Table of Debye temperatures for crystals that contain mercury

Below are 12 crystals that contain mercury. Their Debye temperatures were computed at the PBEsol level with the unnamed code. Note on the mass column: it comes from the formula alone, not from the calculations.

```
crystal        structure  mean atomic mass (u)  elastic Debye temperature (K)
Zn2HgO3             R-3m                 63.22                            236
MgHgS2             I-42d                 72.25                            213
Cu2HgGeTeSeS2         Cm                 83.88                            232
MgHg2S3             Imm2                 86.94                            192
Cd2HgSeS2           Imm2                 94.75                            186
CuAgHgSnSe4          I-4                100.83                            183
Cd3HgSe3S            R3m                100.85                            177
Mg2CdHgTe4          P3m1                109.00                            157
ZnCdHgTe3           Imm2                126.86                            167
Hg2SeS             I-42d                128.05                            155
MgCdHg3Te5          Imm2                137.65                            145
Hg4Te3S            P-43m                152.15                            128
```

The highest Debye temperature in the table belongs to Zn2HgO3, at 236 K. The lowest belongs to Hg4Te3S, at 128 K. Compare any two crystals in the table. In most cases, the one with the higher Debye temperature has the lower mean atomic mass. An exception to the trend: Cu2HgGeTeSeS2 has a higher Debye temperature than MgHgS2 (232 K against 213 K), but a higher mean atomic mass (83.88 u against 72.25 u).